# Summary of bulk modulus, mean nearest-neighbour distance and minimum optical phonon frequency across crystals of space group R-3m

The table lists bulk modulus, mean nearest-neighbour distance and minimum optical phonon frequency for 15 crystals of space group R-3m, calculated with PBEsol in the unnamed plane-wave code.

```
crystal     bulk modulus (GPa)  mean nearest-neighbour distance (Å)  min. optical phonon at Γ (cm⁻¹)
Sc2AsO                     123                                2.401                            177.8
TiV2C2                     239                                2.023                            164.6
YHfC2                      183                                2.362                            157.5
Ti3Co4Cu                   205                                2.433                            135.2
Si5PbN8                    252                                1.856                            122.6
TaNiSi4                    162                                2.348                            114.9
Ga4InN5                    218                                2.139                             86.2
GaAgO2                     156                                2.017                             83.9
MgSn2Bi2                    43                                3.049                             51.1
AlInAu2O4                  158                                2.042                             45.4
InAuSn                      75                                2.832                             35.1
Cs2Pb2O3                    22                                2.464                            −40.3
Ge8Te4SeS3                  62                                2.776                           −108.7
KSbO2                       79                                2.462                           −164.0
ThGa2C                      98                                2.100                           −245.1
```

- The mean nearest-neighbour distance is largest for MgSn2Bi2 and smallest for Si5PbN8, at 3.049 Å and 1.856 Å.
- Where the mean nearest-neighbour distance is larger, the bulk modulus is lower in most cases.
- Not every pair follows this. For Ti3Co4Cu the mean nearest-neighbour distance is 2.433 Å, for ThGa2C it is 2.100 Å, yet the bulk modulus of Ti3Co4Cu, at 205 GPa, is higher than the 98 GPa of ThGa2C.
- Ga4InN5 against GaAgO2 breaks the tendency too. The mean nearest-neighbour distance of Ga4InN5 is larger (2.139 Å vs. 2.017 Å), but its bulk modulus, 218 GPa, is higher than the 156 GPa of GaAgO2.
- For Ti3Co4Cu and Cs2Pb2O3 the mean nearest-neighbour distance is close, 2.433 Å against 2.464 Å, while the bulk modulus clearly differs, 205 GPa against 22 GPa.

Imaginary frequencies appear in the table as negative values, and their presence means the structure is not stable in this form.